We report calculated change in volume per atom and distance to the site's neighbours for 9 point defects in crystals that contain platinum. Calculations used MACE-MPA-0 in MACE.

```
crystal     crystal structure                                           defect  change in volume (%)  mean distance to neighbours (Å)
LaInPt                  P-62m                                         16.7% Pb                   0.8                             3.29
PtBi2                    P31m                                         5.56% Pb                   0.0                             2.91
AlPt3              Cu3Au type                       Fe-doped, cell of 32 atoms                   0.0                             2.77
PtIrSiGe                   Pm  25% Zn, −1.5% biaxial strain in the (001) plane                   0.0                             2.69
CoCuPt                   P3m1                                           25% Ru                   1.7                             2.66
FeNiPdPt                 Pmmm                                         12.5% Al                  -0.2                             2.66
TiPtSi2                Pmn2_1                                           25% Ge                   2.1                             2.65
NiPtSi2                Pmc2_1                       Pd-doped, cell of 32 atoms                   1.3                             2.62
PdPtTe2Se2                 Pm                        P-doped, cell of 24 atoms                  -0.8                             2.38
```

Distance to the site's neighbours and change in volume per atom show no systematic correlation here. FeNiPdPt with 12.5% Al and TiPtSi2 with 25% Ge have nearly equal distance to the site's neighbours (2.66 Å and 2.65 Å) but clearly different change in volume per atom (-0.2 % and 2.1 %). Among the listed crystals, distance to the site's neighbours is largest for LaInPt with 16.7% Pb (3.29 Å) and smallest for P-doped PdPtTe2Se2 (2.38 Å).